**Calculated effective electron mass, band gap and mean nearest-neighbour distance of crystals of space group Cmcm**

Listed here are 6 crystals of space group Cmcm together with their effective electron mass, band gap and mean nearest-neighbour distance, each obtained from a rev-vdW-DF2 calculation in VASP.

| crystal | electron mass (mₑ) | band gap (eV) | mean nearest-neighbour distance (Å) |
|---|---|---|---|
| PbTe | 0.19 | 0.61 | 3.0423 |
| PbSe | 0.12 | 0.73 | 2.8458 |
| Pb3SO6 | 0.83 | 2.66 | 1.8928 |
| Sn3SO6 | 0.75 | 2.47 | 1.8564 |
| Ge3SO6 | 0.67 | 2.77 | 1.7666 |
| CuC2N3 | 0.38 | 2.13 | 1.2982 |

As a rule, though with some exceptions, the crystals with the larger band gaps also have the larger effective electron masses. Not every pair follows the pattern. For PbSe and PbTe, the band gaps are 0.73 eV and 0.61 eV, so PbSe has the larger band gap, yet the effective electron masses are 0.12 mₑ and 0.19 mₑ, and the effective electron mass of PbSe is the smaller one.